The table below lists the width of the top valence band, density and minimum direct gap of 9 crystals that contain oxygen, which I calculated with r2SCAN in the unnamed code.

| crystal | top valence band width (eV) | density (g/cm³) | minimum direct gap (eV) |
|---|---|---|---|
| HfO2 (P2_1/c) | 0.74 | 10.10 | 4.68 |
| Ga2O3 (C2/m) | 0.69 | 5.93 | 3.07 |
| GeO2 (P3_121) | 0.23 | 4.26 | 4.28 |
| Li2O (antifluorite) | 1.53 | 2.08 | 6.20 |
| KTlS2O8 (R32) | 0.32 | 4.28 | 2.71 |
| HfO2 (fluorite) | 1.90 | 10.80 | 4.30 |
| ZrO2 (P4_2/nmc) | 0.89 | 6.04 | 4.71 |
| ZrSiO4 (I4_1/amd) | 0.87 | 4.63 | 5.46 |
| ZrO2 (Pca2_1) | 0.83 | 5.99 | 4.52 |

As a rule in this table, a larger width of the top valence band goes together with a larger minimum direct gap. I note HfO2 (fluorite) against ZrSiO4 as an exception: the width of the top valence band is 1.90 eV vs. 0.87 eV, so the width of the top valence band of HfO2 (fluorite) is larger, while its minimum direct gap, 4.30 eV, is smaller than the 5.46 eV I get for ZrSiO4. I get the largest minimum direct gap for Li2O, at 6.20 eV, and the smallest minimum direct gap for KTlS2O8, at 2.71 eV.